The table below lists the Young's modulus, formation energy and density of 9 crystals of space group P-62m, as calculated with PET-OMAD-S in UPET 0.3.1. The mean atomic mass is obtained from the formula, not from the computational results.

| crystal | Young's modulus (GPa) | formation energy (eV/atom) | mean atomic mass (u) | density (g/cm³) |
|---|---|---|---|---|
| Zn3Cu2Au7 | 72.6 | -0.07 | 142 | 15.213 |
| Rh5Mo | 349.5 | -0.16 | 102 | 12.370 |
| HfAgSn | 76.9 | -0.18 | 135 | 11.150 |
| HfMoSi | 234.3 | -0.72 | 101 | 10.377 |
| Ta6AsP5 | 280.7 | -0.84 | 110 | 11.606 |
| NbAlWN3 | 367.6 | -0.88 | 58 | 9.011 |
| Mg4PI5 | 19.2 | -0.93 | 76 | 3.725 |
| TaV5N6 | 477.9 | -1.29 | 43 | 8.270 |
| NbVN2 | 497.0 | -1.33 | 43 | 7.435 |

As a rule, those crystals whose mean atomic mass is higher have a Young's modulus that is lower. Not every crystal fits. Ta6AsP5 has a higher mean atomic mass than Mg4PI5 (110 u against 76 u), but a higher Young's modulus (280.7 GPa against 19.2 GPa). Those 3 crystals in the table that contain nitrogen average 447.5 GPa in Young's modulus, while the others average 172.2 GPa. At the upper end of the range of Young's moduli stands NbVN2 with 497.0 GPa, and at the lower end Mg4PI5 with 19.2 GPa.